In this section we compare 9 crystals that contain nitrogen. With HSE06 in the unnamed code, we calculate their minimum direct gaps, which the table lists. We first relax all structures with PBEsol and then carry out the calculations on them. The column for mean atomic mass needs no calculation, since the formula alone determines it.

| crystal | structure | mean atomic mass (u) | minimum direct gap (eV) |
|---|---|---|---|
| GaIn5N6 | P3m1 | 60.7 | 0.9 |
| Y5GaN6 | P-6m2 | 49.9 | 2.0 |
| AlGa2In2N5 | I-4m2 | 46.6 | 2.0 |
| Sc3In2N5 | C2/m | 43.5 | 2.7 |
| InBN2 | R3m | 38.4 | 1.9 |
| Sc3InN4 | C2/m | 38.2 | 2.5 |
| Nb3Al3N8 | Pm | 33.7 | 2.1 |
| Sc3AlN4 | C2/m | 27.2 | 2.5 |
| Si3N4 | P31c | 20.0 | 6.2 |

The minimum direct gap and the mean atomic mass mostly move in opposite directions: a larger minimum direct gap usually comes with a lower mean atomic mass. The trend breaks for Sc3In2N5 and Nb3Al3N8. Although the minimum direct gap of Sc3In2N5 is larger (2.7 eV, compared with 2.1 eV for Nb3Al3N8), the mean atomic mass of Sc3In2N5 is higher (43.5 u, compared with 33.7 u). If we split the table, the 3 crystals that contain gallium reach a mean minimum direct gap of 1.6 eV, and the rest reach 3.0 eV.